### Point defects in crystals that contain indium: maximum shift of a host atom and defect formation energy

The following table collects calculated maximum shift of a host atom and defect formation energy for 7 point defects in crystals that contain indium. We obtain them with PBEsol in the unnamed code.

```
crystal,crystal structure,defect,max. shift of a host atom (Å),defect formation energy (eV)
AlIn2Cu3O6,C2/m,"Al-on-Cu antisite (4-fold site), cell of 36 atoms",0.10,-0.74
InCu7O4,C2/m,"O vacancy (3-fold site), cell of 23 atoms",0.56,2.24
AlGa2InSb4,Pmm2,"Ga vacancy (site 2 of 2), −1.6% biaxial strain in the (001) plane, cell of 31 atoms",0.48,1.84
Na3InP2O8,C2/m,"He interstitial, cell of 43 atoms",0.11,0.60
AlGa10InAs2P10,P1,"As interstitial, cell of 25 atoms",1.05,2.45
Al5In2Sb6As,Cm,"In-on-Sb antisite (site 5 of 6), cell of 28 atoms",0.18,1.83
AlInP2,Pmc2_1,"Al vacancy, cell of 31 atoms",0.34,4.95
```

As a rule, the defect formation energy is higher where the maximum shift of a host atom is larger. The tendency does not hold for the O vacancy in InCu7O4 and the Al vacancy in AlInP2. Although the O vacancy in InCu7O4 has a larger maximum shift of a host atom (0.56 Å against 0.34 Å), its defect formation energy is lower than that of the Al vacancy in AlInP2 (2.24 eV against 4.95 eV). The 3 crystals that contain oxygen have a mean defect formation energy of 0.70 eV, the others a mean of 2.77 eV. The defect formation energy ranges from -0.74 eV for the Al-on-Cu antisite in AlIn2Cu3O6 to 4.95 eV for the Al vacancy in AlInP2. All defects here carry no charge, and their energies assume that atoms are exchanged with the pure elements.